Below are band gaps for 12 crystals of space group Imma that contain oxygen. The values come from HSE06 calculations run in VASP 6.6.1. The crystal structures were relaxed beforehand with r2SCAN. The formula alone gives the mean atomic mass. It is not an output of the calculations.

| crystal | mean atomic mass (u) | band gap (eV) |
|---|---|---|
| Zn3SiO | 48.04 | 0.00 |
| NiBiO3 | 63.13 | 0.00 |
| Ca3SiO | 32.86 | 0.63 |
| Cd2SnO4 | 58.22 | 1.87 |
| Zn2SnO4 | 44.78 | 2.80 |
| AlInCdO4 | 45.46 | 3.04 |
| SrTiO3 | 36.70 | 3.29 |
| Ca2SnO4 | 37.55 | 3.74 |
| Mg2SnO4 | 33.05 | 4.48 |
| ZnAlGaO4 | 32.30 | 5.11 |
| MgZnSiO4 | 25.97 | 5.16 |
| ScZnAlO4 | 28.76 | 5.17 |

The mean atomic mass of Ca3SiO (32.86 u) hardly differs from that of ZnAlGaO4 (32.30 u). Their band gap, at 0.63 eV and 5.11 eV, differs a good deal. Mean atomic mass and band gap tend to move in opposite directions. A higher mean atomic mass usually comes with a smaller band gap. Against the trend, AlInCdO4 has a higher mean atomic mass than Ca3SiO, 45.46 u against 32.86 u, and a band gap that is larger, 3.04 eV against 0.63 eV. Of the crystals listed, 3 contain aluminium. For them the band gap averages 4.44 eV. The remaining crystals average 2.44 eV.